## Results for crystals of four elements: formation energy, density and volume per atom

The table lists the formation energy, density and volume per atom of 14 crystals of four elements, calculated with LDA in SIESTA 5.4.2.

| crystal | formation energy (eV/atom) | density (g/cm³) | volume per atom (Å³) |
|---|---|---|---|
| Ti4NbC2N3 (R3m) | -1.7688 | 6.036 | 9.64 |
| Zn2Al3InO8 (R-3m) | -2.7254 | 5.397 | 9.99 |
| ZrTaNbN3 (C2/c) | -1.8703 | 10.425 | 10.81 |
| Ta2NbWO6 (Cm) | -2.6198 | 11.206 | 10.89 |
| Rb2TaNbO6 (Fm-3m) | -2.9868 | 7.040 | 12.76 |
| Ni3PtSi2Ge2 (Pm) | -0.4716 | 9.112 | 13.04 |
| CoNiOsSi6 (Imm2) | -0.4095 | 6.590 | 13.34 |
| NiPd2IrSi4 (Pm) | -0.6198 | 8.813 | 13.57 |
| Hf3TiAlSi3 (Pm) | -0.7727 | 8.865 | 16.26 |
| Ti4CoIr3Sb4 (P-43m) | -0.6958 | 10.084 | 18.03 |
| MgCdSn2Se4 (P2/m) | -0.6754 | 5.997 | 23.88 |
| GePbSbAs (R3m) | 0.1206 | 7.337 | 26.96 |
| Ga4InSb3As2 (R3m) | -0.1359 | 5.592 | 26.99 |
| AlIn4Sb2As3 (R3m) | -0.1661 | 5.454 | 29.06 |

As a tendency, the volume per atom was larger for crystals with a higher formation energy. Against this tendency, the volume per atom of Ti4NbC2N3 (9.64 Å³) was smaller than that of Rb2TaNbO6 (12.76 Å³), even though its formation energy was higher (-1.7688 eV/atom against -2.9868 eV/atom). A further case was recorded for Ni3PtSi2Ge2 and Hf3TiAlSi3: although the formation energy of Ni3PtSi2Ge2 (-0.4716 eV/atom) was higher than that of Hf3TiAlSi3 (-0.7727 eV/atom), the volume per atom of Ni3PtSi2Ge2 (13.04 Å³) was smaller than that of Hf3TiAlSi3 (16.26 Å³). At 29.06 Å³, AlIn4Sb2As3 showed the largest volume per atom of the table. Ti4NbC2N3 showed the smallest volume per atom, at 9.64 Å³.